Here we compare 10 crystals of space group Amm2 by their densities of states near the Fermi level. The values are not measured but calculated, with PBE in GPAW. The geometries were not relaxed with the method used here but beforehand with PBEsol. The mean atomic mass needs no calculation of this kind, since it follows from the formula alone.

```
crystal,mean atomic mass (u),DOS within 0.2 eV of the Fermi level (states/eV per atom)
Ni5AuSn2,90.98,0.6
SrScSi2Sn2,71.03,0.4
BaSrRu2O6,52.31,0.6
TiTaSi4,56.86,0.4
Y2Mn2AlSb,72.74,1.2
Fe3Pt2Re3,139.54,0.8
KYCu2O4,39.89,0.3
TaWSi2Ge2,94.37,0.3
TiVSi4,35.19,0.5
Ti5NiSi2B,40.56,0.9
```

There is no obvious connection here between mean atomic mass and density of states near the Fermi level. A similar mean atomic mass does not mean a similar density of states near the Fermi level. For KYCu2O4 the values are 39.89 u and 0.3 states/eV per atom, for Ti5NiSi2B they are 40.56 u and 0.9 states/eV per atom.